Calculated volume per atom and density of crystals of space group R-3m

For 10 crystals of space group R-3m we collect here the volume per atom and density, obtained from calculations with PBE in VASP. Only the mean atomic mass is not a calculated quantity here. It is determined by the chemical formula.

```
crystal,mean atomic mass (u),volume per atom (Å³),density (g/cm³)
HgPt2,196.92,17.2,18.98
Re,186.21,14.9,20.68
CaPb2,151.49,34.9,7.21
SiBi2Te5,135.51,30.5,7.38
CoSn,88.82,16.5,8.93
SrZr2O3,53.01,23.9,3.68
YB,49.86,18.8,4.41
NaGa2F3,36.57,17.3,3.51
B5As2,29.13,12.8,3.79
Na3AlO3,20.56,26.9,1.27
```

As a rule, crystals with a higher density also tend to have a higher mean atomic mass, though the tendency is not strict. One exception is CoSn: its density of 8.93 g/cm³ is higher than that of CaPb2 (7.21 g/cm³), but its mean atomic mass, 88.82 u, is lower than the 151.49 u of CaPb2. The atoms of CaPb2 are heavier than those of CoSn, yet CaPb2 is the less dense crystal. This is because each atom of CaPb2 occupies 34.9 Å³, while in CoSn it occupies 16.5 Å³. In this set, no crystal exceeds Re in density (20.68 g/cm³), and none falls below Na3AlO3 (1.27 g/cm³).